Band gaps for a set of crystals of space group P-4m2 that contain oxygen

For 6 crystals of space group P-4m2 that contain oxygen, the band gaps given here were calculated with revPBE, using SIESTA 5.4.2. Relaxation of the crystal structures had been carried out beforehand with PBEsol. While the other quantities are calculated, the mean atomic mass is fixed by the chemical formula.

```
crystal,mean atomic mass (u),band gap (eV)
Zr3NbO8,41.2,0.000
HfNbO4,55.9,0.000
Hf3GeO8,61.3,1.179
Hf3TiO8,59.3,2.347
Hf3SnO8,65.2,2.625
ZrHf3O8,62.9,4.347
```

A tendency can be seen for the mean atomic mass to be higher in those crystals whose band gap is larger. One departure from this pattern concerns Hf3TiO8 and Hf3GeO8. The band gap of Hf3TiO8 is larger (2.347 eV against 1.179 eV), while its mean atomic mass is lower (59.3 u against 61.3 u).